In this exercise we work with 9 point defects in crystals that contain scandium, whose defect formation energy and outward shift of the neighbours were computed at the LDA level in Quantum ESPRESSO.

```
crystal     crystal structure                                      defect  defect formation energy (eV)  mean outward shift of neighbours (Å)
Sc2GaIn2N5                R3m   N vacancy (site 2 of 5), cell of 29 atoms                           3.3                                  0.03
Y2Sc3N5                  R-3m  Sc vacancy (site 1 of 2), cell of 29 atoms                          10.3                                  0.17
ScAlInN3                 P3m1                Al vacancy, cell of 23 atoms                           7.8                                  0.14
ScAlN2                  P-6m2                Al vacancy, cell of 47 atoms                           6.8                                  0.33
KSc3VP4                 P-43m                 K vacancy, cell of 35 atoms                           2.0                                 -0.13
ScAl3              Cu3Au type                Sc vacancy, cell of 31 atoms                           2.6                                 -0.06
ScNiSb           half-Heusler         Sc-on-Ni antisite, cell of 24 atoms                           4.5                                  0.16
YScInN3                  P3m1         Sc-on-In antisite, cell of 24 atoms                          -4.3                                 -0.05
ScNbPb2O6                Amm2  O vacancy (next to 1 Nb), cell of 29 atoms                           5.7                                  0.28
```

As a rule, though not without exceptions, a higher defect formation energy goes together with a larger outward shift of the neighbours in this table. The Sc vacancy in Y2Sc3N5 runs against this trend. Its defect formation energy is higher than that of the Al vacancy in ScAlN2 (10.3 eV against 6.8 eV), yet its outward shift of the neighbours is smaller (0.17 Å against 0.33 Å).

Defect energies are given for neutral defects, with atoms exchanged with the pure elements.